### Films that contain aluminium, with calculated work function and density of states near the Fermi level

The table below lists work function and density of states near the Fermi level for 14 films that contain aluminium, calculated with PBEsol in Quantum ESPRESSO 7.5.

| crystal | crystal structure | film | work function (eV) | DOS within 0.2 eV of the Fermi level (states/eV per atom) |
|---|---|---|---|---|
| Al2PN(11-20) | R-3m | 6.3 Å | 4.435 | 0.14 |
| Al3Ni2(0001) | P-3m1 | 9.7 Å | 4.085 | 0.25 |
| Zn2Al3(001) | C2/m | 17.9 Å | 4.264 | 0.34 |
| Al4Ni(110) | I4/m | 13.0 Å | 4.469 | 0.44 |
| Mn2AlB2(100) | Cmmm | 5.7 Å | 4.310 | 0.54 |
| TaNbAl6(010) | C2/m | 7.7 Å | 4.409 | 0.57 |
| LaAl3Cu(100) | – | 8 Å, Cu at the surface | 3.972 | 0.63 |
| Al4Co2NiPt(110) | P4/mmm | 6.0 Å | 4.953 | 0.73 |
| TiNbAlC(11-20) | P-6m2 | 4.6 Å | 3.786 | 0.76 |
| MnAlGe(100) | P4/nmm | 5.8 Å | 4.642 | 0.80 |
| Sc3Al2Ni3(111) | – | 10 Å, Ni at the surface | 4.333 | 0.81 |
| Mn2AlW(110) | Heusler | 8.3 Å | 4.911 | 0.86 |
| Al2Co(001) | I4/mmm | 8.3 Å | 3.385 | 1.11 |
| AlCo3Pt2(110) | – | 11 Å, Al at the surface | 4.617 | 1.34 |

Of all entries, Al4Co2NiPt(110) has the largest work function (4.953 eV) and Al2Co(001) the smallest (3.385 eV). No clear connection between the density of states near the Fermi level and the work function is apparent in these data. A mean work function of 4.621 eV is found for the 3 crystals that contain manganese, and one of 4.246 eV for the others.